Below are 7 crystals that contain silicon. For each one the table gives the effective electron mass and density, as calculated with TPSS in VASP.

| crystal | structure | electron mass (mₑ) | density (g/cm³) |
|---|---|---|---|
| Si2GeN4 | R3m | 0.4 | 4.945 |
| Zr3Si3N8 | R3 | 1.0 | 4.696 |
| ZrSiC2 | P3m1 | 0.3 | 4.438 |
| TiSiO4 | Cmmm | 0.8 | 4.185 |
| MgSiAs2 | Pna2_1 | 0.4 | 3.510 |
| HfSi2GeO8 | P3 | 0.7 | 3.150 |
| HfSiO4 | Imm2 | 0.7 | 3.139 |

Knowing the effective electron mass of a crystal in this set tells you little about its density. On average, the density is 3.491 g/cm³ for the 3 crystals that contain oxygen, and 4.397 g/cm³ for the others.